The table lists the formation energy, mean nearest-neighbour distance and density of 9 crystals of four elements, calculated with vdW-DF-cx in SIESTA.

```
crystal,structure,formation energy (eV/atom),mean nearest-neighbour distance (Å),density (g/cm³)
Ni2RhIrMo12,Fm-3,0.0018,2.504,11.007
Sr2InCdHg4,R-3m,-0.4998,3.163,10.091
Nb2NiIrSi2,R-3m,-0.1488,2.476,8.297
Hf4Te3Se3S2,P3m1,-1.3014,2.693,7.654
Zn2Pb2As3P,C2,0.0600,2.494,6.237
Sr2TiNbO6,P4/mmm,-3.4360,2.127,5.474
In4SbAs2P,R3m,-0.1351,2.654,5.288
AlAgPCl,R3m,-0.4716,2.560,4.309
MgCdGe2P4,I-4,-0.1680,2.416,3.685
```

At 0.0600 eV/atom, the formation energy of Zn2Pb2As3P is the highest. At -3.4360 eV/atom, that of Sr2TiNbO6 is the lowest. In this table, formation energy and density show no clear relation.